Table of band gap and effective hole mass for crystals of two elements

r2SCAN+rVV10 calculations in VASP 6.6.1 supplied the band gap and effective hole mass of the 10 crystals of two elements in the following table. Structural relaxation preceded these calculations and was done with rev-vdW-DF2. Mean atomic masses were obtained from the formulae rather than computed.

| crystal | band gap (eV) | mean atomic mass (u) | hole mass (mₑ) |
|---|---|---|---|
| CrCl3 (R-3) | 2.35 | 39.59 | 2.73 |
| GeSe (R3m) | 0.49 | 75.80 | 0.14 |
| PbS (Cmcm) | 1.38 | 119.63 | 0.22 |
| Tl2O (R-3m) | 0.74 | 141.59 | 0.23 |
| SnS (Cmce) | 0.74 | 75.38 | 0.23 |
| GeO (Cmce) | 2.10 | 44.31 | 1.09 |
| SnO (Cmc2_1) | 1.58 | 67.35 | 0.83 |
| MgO (rock salt) | 5.49 | 20.15 | 0.89 |
| SnO (Cmce) | 1.57 | 67.35 | 0.83 |
| GeS (Cmcm) | 0.53 | 52.34 | 0.13 |

Of the crystals in the table, CrCl3 has the largest effective hole mass, at 2.73 mₑ, and GeS the smallest, at 0.13 mₑ. The effective hole mass and the band gap broadly go together: crystals whose effective hole mass is larger mostly have a larger band gap. A departure from this is found for Tl2O and PbS. Although the effective hole mass of Tl2O is larger (0.23 mₑ versus 0.22 mₑ), its band gap is smaller (0.74 eV versus 1.38 eV). Dividing the table by whether the crystals contain sulfur gives a mean effective hole mass of 0.19 mₑ for the 3 that do and 0.96 mₑ for those that do not.